### Crystals of space group Amm2, effective hole mass, minimum direct gap and effective electron mass from calculation

The table lists the effective hole mass, minimum direct gap and effective electron mass of 15 crystals of space group Amm2, calculated with PBEsol in GPAW. The mean atomic mass is not a calculated quantity. It follows directly from the chemical formula.

| crystal | hole mass (mₑ) | minimum direct gap (eV) | mean atomic mass (u) | electron mass (mₑ) |
|---|---|---|---|---|
| Sr3MgHF7 | 2.77 | 4.397 | 35.1 | 1.455 |
| BaHf2PbO6 | 1.58 | 3.850 | 79.8 | 0.922 |
| KScZr2O6 | 1.79 | 3.756 | 36.2 | 1.462 |
| YNbPb2O6 | 0.67 | 2.997 | 69.2 | 0.433 |
| Li5PS4Cl2 | 1.36 | 2.679 | 22.1 | 1.232 |
| GeSnO3 | 1.50 | 2.642 | 47.9 | 0.360 |
| KSn2BiO6 | 1.56 | 2.176 | 58.1 | 0.320 |
| TiSnO3 | 0.44 | 1.847 | 42.9 | 0.967 |
| TaPb2BiO6 | 0.60 | 1.773 | 90.0 | 0.530 |
| Sr2HfPbO6 | 1.00 | 1.397 | 65.7 | 0.251 |
| Al4SbAs3 | 0.22 | 0.731 | 56.8 | 0.147 |
| Al2In2SbP3 | 0.19 | 0.566 | 62.3 | 0.120 |
| CdPb3Te3Se | 0.09 | 0.509 | 149.5 | 0.213 |
| Ge2Pb4TeSe4S | 0.21 | 0.481 | 120.8 | 0.392 |
| In4AsP3 | 0.08 | 0.300 | 78.4 | 0.027 |

The data show a general trend of minimum direct gap rising with effective hole mass. Compared with YNbPb2O6, KSn2BiO6 has a larger effective hole mass (1.56 mₑ against 0.67 mₑ), while its minimum direct gap is smaller (2.176 eV against 2.997 eV). The tendency is also broken by Sr2HfPbO6 relative to TiSnO3: effective hole mass of 1.00 mₑ against 0.44 mₑ, but minimum direct gap of 1.397 eV against 1.847 eV, so the minimum direct gap of Sr2HfPbO6 is smaller despite its larger effective hole mass.